### Crystals that contain iodine: computed mean nearest-neighbour distance and elastic constant C12

Below you will find mean nearest-neighbour distance and elastic constant C12 of 8 crystals that contain iodine. The numbers come from MACE-MPA-0 calculations run in MACE 0.3.16.

```
crystal            mean nearest-neighbour distance (Å)  C12 (GPa)
Cs2YAuI6 (P4/mmm)                                3.205         10
NaNdBiI (P4/mmm)                                 3.241         36
CuI (zinc blende)                                2.635         33
Cu5AuI6 (P3m1)                                   2.641         30
CsKI2 (P-3m1)                                    3.704          6
CsCaI2Cl (P4/mmm)                                3.173          7
CuRu2P2I2 (F-43m)                                2.402         55
CsSrI2Cl (P4/mmm)                                3.302          4
```

In most cases a higher elastic constant C12 goes along with a smaller mean nearest-neighbour distance. The trend breaks for NaNdBiI and Cu5AuI6. With 36 GPa against 30 GPa, the elastic constant C12 of NaNdBiI is higher, while its mean nearest-neighbour distance of 3.241 Å is larger than the 2.641 Å of Cu5AuI6. For mean nearest-neighbour distance, the range runs from 2.402 Å for CuRu2P2I2 up to 3.704 Å for CsKI2.